## Data set on crystals that contain vanadium, with bulk modulus, Poisson's ratio, maximum zone-centre phonon frequency without LO shift and density

The table lists bulk modulus, Poisson's ratio, maximum zone-centre phonon frequency without LO shift and density for 10 crystals that contain vanadium, all calculated with PBE in VASP 6.6.1.

| crystal | bulk modulus (GPa) | Poisson's ratio | max. phonon at Γ, no LO shift (cm⁻¹) | density (g/cm³) |
|---|---|---|---|---|
| VAlO4 (Cmmm) | 201.6 | 0.26 | 790 | 4.12 |
| VNi2Si (Pmm2) | 197.8 | 0.37 | 329 | 6.99 |
| TaVN2 (Pmm2) | 320.7 | 0.20 | 628 | 10.92 |
| TaVC (P3m1) | 233.8 | 0.28 | 646 | 10.77 |
| V6NiCu (Pm-3) | 189.0 | 0.30 | 320 | 6.88 |
| VN (rock salt) | 315.8 | 0.28 | 363 | 6.17 |
| Cs4VInP4 (I222) | 16.7 | 0.35 | 370 | 3.79 |
| TiVC2 (P4/mmm) | 275.5 | 0.21 | 672 | 5.34 |
| VMoC2 (P4/mmm) | 320.1 | 0.25 | 595 | 7.26 |
| HfVN2 (P4/mmm) | 242.4 | 0.24 | 538 | 10.14 |

The highest Poisson's ratio was found for VNi2Si, at 0.37. The lowest Poisson's ratio was that of TaVN2, at 0.20. Where the bulk modulus was higher, the Poisson's ratio was mostly lower. The comparison of VN with HfVN2 ran the other way. With 315.8 GPa against 242.4 GPa, VN had the higher bulk modulus, yet its Poisson's ratio of 0.28 was higher than the 0.24 of HfVN2. The tendency also failed for VMoC2 compared with TiVC2: the bulk modulus was 320.1 GPa for VMoC2 and 275.5 GPa for TiVC2, so VMoC2 had the higher bulk modulus, but the Poisson's ratio of VMoC2 (0.25) was higher than that of TiVC2 (0.21). A similar bulk modulus (201.6 GPa for VAlO4, 197.8 GPa for VNi2Si) did not mean a similar Poisson's ratio, which came out as 0.26 and 0.37.